### Crystals that contain sulfur and their density, formation energy and volume per atom

Calculations with PET-OMAD-S in UPET 0.3.1 gave the density, formation energy and volume per atom of 9 crystals that contain sulfur. The table shows the results. The column for mean atomic mass does not come from the calculations. It is taken from the formula.

```
crystal               density (g/cm³)  mean atomic mass (u)  formation energy (eV/atom)  volume per atom (Å³)
Li2Ga2Se3S (Cm)                   4.0                  52.8                       -0.79                 22.01
Zn3CdSeS3 (R3m)                   4.7                  60.5                       -0.73                 21.27
InAgS2 (Aem2)                     5.0                  71.7                       -0.39                 24.04
HfSnS4 (Cmmm)                     5.3                  70.9                       -0.88                 22.42
AlAgSeS (I2_12_12_1)              4.6                  61.5                       -0.66                 22.27
Hg5Te3S2 (I4/mmm)                 9.8                 145.0                       -0.03                 24.65
Ga2Tl2SeS3 (Pma2)                 6.4                  90.4                       -0.59                 23.56
ZnHgTeS (Pmm2)                    6.7                 106.4                       -0.33                 26.39
La4Te3S (Pm-3m)                   6.6                 121.3                       -1.50                 30.51
```

La4Te3S has the largest volume per atom in the table, 30.51 Å³. Zn3CdSeS3 has the smallest, 21.27 Å³. The volume per atom and the mean atomic mass tend to rise together. A larger volume per atom usually goes with a higher mean atomic mass. Li2Ga2Se3S and Zn3CdSeS3 break the pattern. The volume per atom is 22.01 Å³ for Li2Ga2Se3S and 21.27 Å³ for Zn3CdSeS3. The mean atomic mass is 52.8 u for Li2Ga2Se3S and 60.5 u for Zn3CdSeS3, so that of Li2Ga2Se3S is lower. We can split the table in two. The 3 crystals that contain tellurium average 27.18 Å³ in volume per atom. The others average 22.59 Å³.